The table lists effective electron mass and band gap for 8 crystals that contain gallium, calculated with PBEsol+D3(BJ) in GPAW 26.7.0. All structures used here come from a prior relaxation with r2SCAN+D3(BJ). The mean atomic mass is fixed by the chemical formula rather than computed.

```
crystal      structure  electron mass (mₑ)  mean atomic mass (u)  band gap (eV)
Ga4Se3S           P3m1               0.143                  68.5           1.01
GaSe              C2/m               0.275                  74.3           0.69
Ga3In5Se8         P3m1               0.087                  88.4           0.40
GaCuCl4           P2/m               0.654                  45.8           0.58
GaSe            P6_3mc               0.112                  74.3           0.87
Ga8Te2Se3S3         Cm               0.162                  71.6           0.86
Ga3InSe4        P2_1/m               0.104                  80.0           0.66
Ga4TeSeS2           Cm               0.172                  68.7           0.93
```

There is a tendency for the effective electron mass to be smaller in crystals whose mean atomic mass is higher. The tendency does not hold for GaSe (C2/m) and Ga4Se3S. The mean atomic mass of GaSe (C2/m) is higher, at 74.3 u against 68.5 u, but its effective electron mass is larger: 0.275 mₑ against 0.143 mₑ. Of all entries, GaCuCl4 has the largest effective electron mass (0.654 mₑ) and Ga3In5Se8 the smallest effective electron mass (0.087 mₑ).